**Results for crystals with the rock-salt structure that contain selenium: density and lattice parameter a**

The following 7 crystals with the rock-salt structure that contain selenium are shown with density and lattice parameter a. The calculations used revTPSS and were run in VASP. The mean atomic mass needs no calculation. The formula alone fixes it.

\begin{tabular}{lrrr}
\hline
crystal & density (g/cm³) & mean atomic mass (u) & a (Å) \\
\hline
CuSe & 7.3 & 71.3 & 5.07 \\
PbSe & 8.2 & 143.1 & 6.14 \\
SnSe & 6.1 & 98.8 & 5.99 \\
GeSe & 6.0 & 75.8 & 5.52 \\
MgSe & 4.2 & 51.6 & 5.48 \\
CaSe & 3.8 & 59.5 & 5.94 \\
CdSe & 6.9 & 95.7 & 5.68 \\
\hline
\end{tabular}

Most pairs of crystals follow one pattern. The one with the higher mean atomic mass also has the larger lattice parameter a. Compare GeSe and CaSe. The mean atomic mass is higher for GeSe (75.8 u) than for CaSe (59.5 u). The lattice parameter a is smaller for GeSe (5.52 Å) than for CaSe (5.94 Å). The series GeSe 5.52 Å, SnSe 5.99 Å, PbSe 6.14 Å changes one element down a group. The lattice parameter a increases with every step.